## Calculated change in volume per atom and distance to the site's neighbours of mercury-doped crystals

In the table that follows, each of 8 mercury-doped crystals is listed with its change in volume per atom and distance to the site's neighbours, as calculated in VASP with PBE.

| crystal | crystal structure | defect | change in volume (%) | mean distance to neighbours (Å) |
|---|---|---|---|---|
| VAlO4 | I-4m2 | Hg-doped, cell of 30 atoms | 10.739 | 2.367 |
| Zn2InCuSe4 | I-42m | Hg-doped, cell of 32 atoms | 3.432 | 2.702 |
| AlGaIn2O6 | P-6m2 | Hg-doped, cell of 40 atoms | 3.377 | 2.176 |
| Ag3BO3 | R-3c | Hg-doped, cell of 28 atoms | 1.371 | 2.465 |
| Al4GaSb5 | R3m | Hg-doped, cell of 40 atoms | 0.687 | 2.806 |
| KLi2AgF4 | I-4 | Hg-doped, cell of 32 atoms | 0.463 | 2.632 |
| GaInSbAs | R3m | Hg-doped, cell of 28 atoms | -0.160 | 2.716 |
| AlGaIn2Sb4 | R3m | Hg-doped, cell of 32 atoms | -0.388 | 2.811 |

As a rule, though not without exceptions, a larger distance to the site's neighbours goes together with a smaller change in volume per atom in this table. One exception is Hg-doped Zn2InCuSe4 compared with Hg-doped Ag3BO3. Its distance to the site's neighbours of 2.702 Å exceeds the 2.465 Å of Hg-doped Ag3BO3, while its change in volume per atom of 3.432 % is larger than the 1.371 % of Hg-doped Ag3BO3. Of all the crystals in the table, Hg-doped AlGaIn2Sb4 has the largest distance to the site's neighbours, 2.811 Å, and Hg-doped AlGaIn2O6 the smallest, 2.176 Å. The 3 crystals that contain oxygen have a mean distance to the site's neighbours of 2.336 Å, while the others average 2.733 Å.